Here 17 films with (101) faces appear with their electron affinity, surface energy, minimum direct gap and mean nearest-neighbour distance, each computed with r2SCAN using VASP.

| crystal | crystal structure | film | electron affinity (eV) | surface energy (J/m²) | minimum direct gap (eV) | mean nearest-neighbour distance (Å) |
|---|---|---|---|---|---|---|
| Cu2HgI4(101) | I-42m | 16.2 Å | 4.240 | 0.109 | 1.111 | 2.601 |
| NaReO4(101) | I4_1/a | 9.8 Å | 3.349 | 0.226 | 4.091 | 1.849 |
| TlS(101) | I4/mcm | 10.2 Å | 3.597 | 0.312 | 1.521 | 2.619 |
| InTlTe2(101) | I4/mcm | 10.9 Å | 3.940 | 0.364 | 1.402 | 2.911 |
| TlSe(101) | I4/mcm | 8.1 Å | 4.058 | 0.366 | 1.336 | 2.747 |
| TeO2(101) | P4_12_12 | 12.2 Å | 3.292 | 0.367 | 3.050 | 1.885 |
| Bi2TeO2(101) | I4/mmm | 7.6 Å | 3.174 | 0.426 | 1.587 | 2.343 |
| Bi2SeO2(101) | I4/mmm | 11.1 Å | 2.997 | 0.449 | 1.895 | 2.342 |
| ZnIn2Se4(101) | I-42m | 15.3 Å | 4.740 | 0.509 | 1.317 | 2.488 |
| ZnGa2S4(101) | I-42m | 18.6 Å | 4.230 | 0.627 | 2.350 | 2.260 |
| MgF2(101) | rutile | 7.7 Å | 1.780 | 0.918 | 6.992 | 1.936 |
| PtS(101) | P4_2/mmc | 18.1 Å | 4.950 | 0.918 | 0.667 | 2.295 |
| Hf2N2O(101) | I4/mmm | 3.7 Å | 1.982 | 1.122 | 3.799 | 1.977 |
| GeO2(101) | rutile | 4.8 Å | 4.537 | 1.228 | 4.042 | 1.738 |
| BaRu2As2(101) | I4/mmm | 3.9 Å | 4.127 | 1.301 | 0.220 | 2.589 |
| ZrGeO4(101) | I4_1/a | 8.8 Å | 2.462 | 1.718 | 3.938 | 1.819 |
| SnO2(101) | rutile | 8.0 Å | 6.245 | 1.764 | 1.225 | 2.030 |

The electron affinity ranges from 1.780 eV for MgF2(101) to 6.245 eV for SnO2(101). The table shows a tendency for the electron affinity to decrease as the minimum direct gap increases. GeO2(101) breaks the pattern relative to TlS(101). Its minimum direct gap is larger (4.042 eV against 1.521 eV), and still its electron affinity is larger (4.537 eV against 3.597 eV).